### Calculated band gap and effective electron mass of crystals that contain yttrium

Calculations with LDA in GPAW gave the band gap and effective electron mass of 13 crystals that contain yttrium. The table shows the results. The geometries come from an earlier relaxation with r2SCAN. The mean atomic mass is not a calculated result. It follows from the formula. With LDA, band gaps usually come out smaller than in experiment.

| crystal | band gap (eV) | electron mass (mₑ) | mean atomic mass (u) |
|---|---|---|---|
| YAlAs2 (P3m1) | 0.744 | 0.11 | 66.43 |
| Y2BeP2S (P-6m2) | 0.872 | 0.59 | 46.81 |
| Y2CdS4 (spinel) | 0.901 | 0.21 | 59.78 |
| CaY4CdSe8 (F-43m) | 1.109 | 0.26 | 81.42 |
| YAlN2 (P3m1) | 1.765 | 0.25 | 35.98 |
| YAl2GaN4 (Pm) | 2.112 | 0.27 | 33.58 |
| YAgO2 (R-3m) | 2.449 | 0.59 | 57.19 |
| YGaO3 (C2/m) | 3.334 | 0.39 | 41.33 |
| YGaO3 (R3c) | 3.775 | 0.46 | 41.33 |
| YGaO3 (Pnma) | 3.894 | 0.47 | 41.33 |
| LaYAl2O6 (R32) | 4.396 | 1.19 | 37.78 |
| LuYSi2O7 (C2/c) | 4.585 | 0.49 | 39.28 |
| YAlO3 (R-3c) | 4.959 | 1.01 | 32.78 |

The effective electron mass and the band gap tend to rise together. A larger effective electron mass usually goes with a larger band gap. Y2BeP2S and YGaO3 (C2/m) break the pattern. The effective electron mass is 0.59 mₑ for Y2BeP2S and 0.39 mₑ for YGaO3 (C2/m). The band gap is 0.872 eV for Y2BeP2S and 3.334 eV for YGaO3 (C2/m), so that of Y2BeP2S is smaller. Among these crystals, 7 contain oxygen. Their mean effective electron mass is 0.66 mₑ. For the rest it is 0.28 mₑ.